## Crystals that contain carbon compared by Young's modulus and volume per atom

Calculated values only: Young's modulus and volume per atom of 8 crystals that contain carbon, obtained with UPET 0.3.1 at the PET-OMat-S level.

| crystal | Young's modulus (GPa) | volume per atom (Å³) |
|---|---|---|
| TaNbCN (Pmm2) | 466.2 | 11.33 |
| TaNbC2 (Cm) | 428.7 | 11.33 |
| Zr3CN2 (P6_3/mmc) | 349.3 | 12.47 |
| Ti5TaSi2C4 (P-3m1) | 313.2 | 12.28 |
| Ti2Ta2CN (Cmm2) | 304.8 | 13.34 |
| Mn6GaInC2 (Fm-3m) | 171.9 | 11.55 |
| TaC (zinc blende) | 159.6 | 14.13 |
| Hf3SnC4 (P-43m) | 108.2 | 16.23 |

Of all entries, TaNbCN has the highest Young's modulus (466.2 GPa) and Hf3SnC4 the lowest (108.2 GPa). Sorting by Young's modulus puts the crystals roughly, but not strictly, in order of falling volume per atom. Zr3CN2 and Mn6GaInC2 go against this: Zr3CN2 has the higher Young's modulus (349.3 GPa against 171.9 GPa), yet its volume per atom is larger, 12.47 Å³ against 11.55 Å³. Mean Young's modulus: 373.4 GPa for the 3 crystals that contain nitrogen, 236.3 GPa for all others.

These calculations say nothing about whether every crystal here can be made. Several may exist only on paper.